The following table gives the calculated effective hole mass and volume per atom of 13 crystals of three elements. The calculations were carried out with PBEsol+D3 in GPAW 26.7.0.

```
crystal   structure  hole mass (mₑ)  volume per atom (Å³)
TeSO6           R-3           2.274                 9.403
BaClF        P4/nmm           1.421                22.341
Al5GaN6        P3m1           0.771                10.651
Ga2CdS4      spinel           0.648                19.493
ZnAl2S4      spinel           0.585                17.369
Ga3AlN4        P3m1           0.533                11.386
GaB5P6         P31m           0.338                12.697
CsNa2P      Heusler           0.288                26.061
Ga2SeS       P6_3mc           0.287                22.385
AlGa3P4        P3m1           0.285                20.311
CsNa2Sb     Heusler           0.214                31.062
ZnCdSe2        P3m1           0.210                24.327
Ga3AlAs4       P3m1           0.129                22.641
```

A tendency is seen for the effective hole mass to decrease as the volume per atom increases: crystals with a larger volume per atom mostly show a smaller effective hole mass. An exception is provided by BaClF and Ga3AlN4. The volume per atom is larger for BaClF, at 22.341 Å³ compared with 11.386 Å³, yet the effective hole mass of BaClF is larger, at 1.421 mₑ compared with 0.533 mₑ.